Listed below are substitution energy and distance to the site's neighbours of 10 point defects in crystals that contain tungsten. All values were calculated with PBE using VASP 6.6.1.

```
crystal     crystal structure                      defect  substitution energy (eV)  mean distance to neighbours (Å)
ZrWC                     P3m1  Mn-doped, cell of 27 atoms                      1.44                           2.1588
W3MoSi8                  Pmmm  Ni-doped, cell of 24 atoms                      1.36                           2.6013
WMo3Si4Ge4               P4mm  As-doped, cell of 24 atoms                      0.80                           2.7079
HfW2              cubic Laves  Ti-doped, cell of 24 atoms                      0.65                           3.1768
NbAl10W                  P312  Ta-doped, cell of 48 atoms                      0.29                           2.8319
Li2TiWO6                   R3  Ta-doped, cell of 40 atoms                     -0.04                           2.0022
IrWO4                    Cmmm  Mo-doped, cell of 24 atoms                     -0.10                           2.0286
Ba2MgWO6                Fm-3m  Ta-doped, cell of 40 atoms                     -0.18                           2.0109
K2WCl6                  Fm-3m  Cs-doped, cell of 36 atoms                     -0.23                           3.6375
WMo3N4                  P-3m1  Ta-doped, cell of 32 atoms                     -1.64                           2.2307
```

Substitution energy and distance to the site's neighbours show no clear relation in this table.

Neutral defects only. Their energies are for atoms exchanged with the pure elements.